The following table contains 18 sheets that contain tellurium. For each, the interlayer binding energy, layer spacing and mean nearest-neighbour distance were computed with PBE+D3(BJ) in VASP 6.6.1.

```
crystal                                form  binding energy of the two layers (J/m²)  layer spacing (Å)  mean nearest-neighbour distance (Å)
BiAsTeSe2           turned 180°, Te over Se                                    0.250            10.4858                                 2.83
NbTeSe                 parallel, Se over Te                                    0.400             7.0735                                 2.66
GaSbTeSe2           turned 180°, Se over Se                                    0.441             9.5312                                 2.76
BiSbTeSe2              parallel, Se over Te                                    0.417             9.6378                                 2.90
InSbTe3                parallel, Te over Sb                                    0.419            10.0077                                 2.98
Pt2TeSe                parallel, Se over Pt                                    0.695             6.8751                                 2.53
InSbTeSe2              parallel, Te over Se                                    0.249            10.3829                                 2.85
TaTeS                turned 180°, S over Te                                    0.424             6.8858                                 2.58
Bi2TeSe2               parallel, Se over Bi                                    0.339            10.0837                                 2.94
MoTeS                   parallel, S over Te                                    0.374             7.0702                                 2.52
HfTe2         parallel, Te over a deeper Te                                    0.498             6.6169                                 2.87
ScSbTe2Se  turned 180°, Se over a deeper Te                                    0.387             9.9621                                 2.85
WTeSe               turned 180°, Te over Se                                    0.390             7.2726                                 2.61
Ga2TeSe                parallel, Te over Se                                    0.194             8.8532                                 2.51
Sb2TeSe2               parallel, Se over Te                                    0.247            10.5884                                 2.90
ZrTeSe           parallel, Te over a hollow                                    0.451             6.5912                                 2.77
InSbTe2Se           turned 180°, Te over Se                                    0.393             9.7955                                 2.93
WTeS                     parallel, S over W                                    0.599             6.4321                                 2.52
```

- Across the table, the interlayer binding energy tends to decrease as the layer spacing increases, though not in every case.
- The tendency does not hold for InSbTe3 and MoTeS: with 10.0077 Å the layer spacing of InSbTe3 is larger than the 7.0702 Å of MoTeS, while the interlayer binding energy of InSbTe3, 0.419 J/m², is higher than that of MoTeS, 0.374 J/m².
- Pt2TeSe and TaTeS have nearly the same layer spacing (6.8751 Å and 6.8858 Å), yet their interlayer binding energies differ clearly, at 0.695 J/m² and 0.424 J/m².